Calculated net spin moment per atom, volume per atom and band gap on the k-point mesh for crystals of space group P6_3/mmc

For 14 crystals of space group P6_3/mmc, the table gives the net spin moment per atom, volume per atom and band gap on the k-point mesh as calculated with PBE+U. The calculations were run in VASP. Gaps under 0.1 eV are given as zero. Unlike the other columns, the mean atomic mass was not calculated but taken from the formula.

| crystal | net moment per atom (μB) | mean atomic mass (u) | volume per atom (Å³) | gap on the k-point mesh (eV) |
|---|---|---|---|---|
| EuZn3Si3 | 1.03 | 61.8 | 21.1 | 0.0 |
| Ba3VIr2O9 | 0.07 | 66.1 | 13.6 | 0.0 |
| Sr3VRu2O9 | 0.00 | 44.0 | 12.5 | 0.0 |
| EuMg2Cu9 | 0.00 | 64.4 | 15.3 | 0.0 |
| EuNiPt2Ge2 | 1.19 | 124.3 | 18.7 | 0.0 |
| VZn4InO7 | 0.15 | 41.5 | 12.5 | 0.1 |
| Ba3V2MnO9 | 0.33 | 47.5 | 13.8 | 1.6 |
| CsK2Co2F9 | 0.57 | 35.7 | 16.9 | 1.7 |
| K3Co2F9 | 0.57 | 29.0 | 15.4 | 1.8 |
| LiCr2AgO4 | 0.75 | 35.3 | 11.9 | 2.1 |
| Cs3Fe2CoF9 | 0.00 | 49.4 | 16.8 | 2.7 |
| Rb3Mn2FeF9 | 0.00 | 39.5 | 16.4 | 3.4 |
| CsRb2Fe3F9 | 0.00 | 42.8 | 16.3 | 3.6 |
| RbK2Ni3F9 | 0.00 | 34.0 | 14.2 | 5.8 |

As a rule, a larger band gap on the k-point mesh goes with a lower mean atomic mass in this table, with some exceptions. Cs3Fe2CoF9 and VZn4InO7 go against this. The band gap on the k-point mesh of Cs3Fe2CoF9 is larger (2.7 eV against 0.1 eV), but its mean atomic mass is higher than that of VZn4InO7 (49.4 u against 41.5 u). If you separate the 3 crystals that contain rubidium from the others, the mean band gap on the k-point mesh comes to 4.3 eV for them and 0.9 eV for the rest.

These results don't settle whether the crystals can be made. Some of them exist only on paper.